## Computed values of change in volume per atom, density of states near the Fermi level and substitution energy for arsenic-doped crystals

Listed here are the change in volume per atom, density of states near the Fermi level and substitution energy of 9 arsenic-doped crystals, each value calculated with HSE06 in the unnamed plane-wave code.

| crystal | crystal structure | defect | change in volume (%) | DOS within 0.4 eV of the Fermi level (states/eV per atom) | substitution energy (eV) |
|---|---|---|---|---|---|
| Y5Si3 | P6_3/mcm | As-doped, cell of 32 atoms | -0.296 | 0.4 | -1.343 |
| V3Ge | Pm-3n | As-doped, cell of 32 atoms | -0.396 | 0.8 | -0.831 |
| CaAu2Ge2 | I4/mmm | As-doped, cell of 25 atoms | 0.291 | 0.2 | -0.137 |
| Ru | hcp | As-doped, cell of 36 atoms | 0.314 | 0.6 | 0.493 |
| NiPdGe | P4/nmm | As-doped, cell of 24 atoms | 0.365 | 0.2 | 0.500 |
| NbAl3 | I4/mmm | As-doped, cell of 36 atoms | 0.044 | 0.2 | 1.399 |
| FeSi | CsCl type | As-doped, cell of 32 atoms | 1.747 | 0.1 | 2.717 |
| MoN | P6_3/mmc | As-doped, cell of 32 atoms | 1.789 | 0.3 | 3.618 |
| NbN | WC type | As-doped, cell of 36 atoms | 0.277 | 0.1 | 5.712 |

Crystals with a higher density of states near the Fermi level mostly have a lower substitution energy. I note As-doped MoN and As-doped CaAu2Ge2 as one departure from the rule. The density of states near the Fermi level of As-doped MoN (0.3 states/eV per atom) is higher than that of As-doped CaAu2Ge2 (0.2 states/eV per atom), and still its substitution energy, 3.618 eV, is higher than -0.137 eV.

No crystal here has a substitution energy above that of As-doped NbN (5.712 eV) or below that of As-doped Y5Si3 (-1.343 eV). Separating out the 3 crystals that contain germanium gives a mean substitution energy of -0.156 eV for them and 2.099 eV for the rest. For the neutral defects listed, the energies are relative to the pure elements, with which atoms are exchanged.